Results for band gap and volume per atom of crystals that contain sulfur

The table lists the band gap and volume per atom of 14 crystals that contain sulfur, as calculated with r2SCAN in GPAW 26.7.0.

| crystal | structure | band gap (eV) | volume per atom (Å³) |
|---|---|---|---|
| Hg2TeS | I-42d | 0.00 | 30.638 |
| Mg2ZnHgTe3S | Pmm2 | 1.07 | 29.806 |
| TaTl3S4 | I-43m | 2.83 | 28.925 |
| ZnCd3TeS3 | R3m | 1.22 | 25.888 |
| MgPb3S4 | Pm-3m | 0.29 | 24.822 |
| ZnHg3S4 | P-43m | 0.47 | 24.398 |
| Ga2HgS4 | I-4 | 2.13 | 23.063 |
| InCuSeS | Pmm2 | 0.22 | 22.883 |
| ZrS | wurtzite | 0.00 | 21.761 |
| HfMoS4 | Cmmm | 0.00 | 20.731 |
| Zn5CdS6 | P3m1 | 2.14 | 20.346 |
| Ag2S | Cmcm | 1.56 | 20.344 |
| Be2SeS | P-4m2 | 2.99 | 15.864 |
| ScNbCS | R3m | 0.00 | 14.338 |

The largest volume per atom in the table is found for Hg2TeS (30.638 Å³), the smallest for ScNbCS (14.338 Å³). No consistent trend of the band gap with the volume per atom could be identified in the table. The mean volume per atom is 28.777 Å³ for the 3 crystals that contain tellurium and 21.589 Å³ for all others.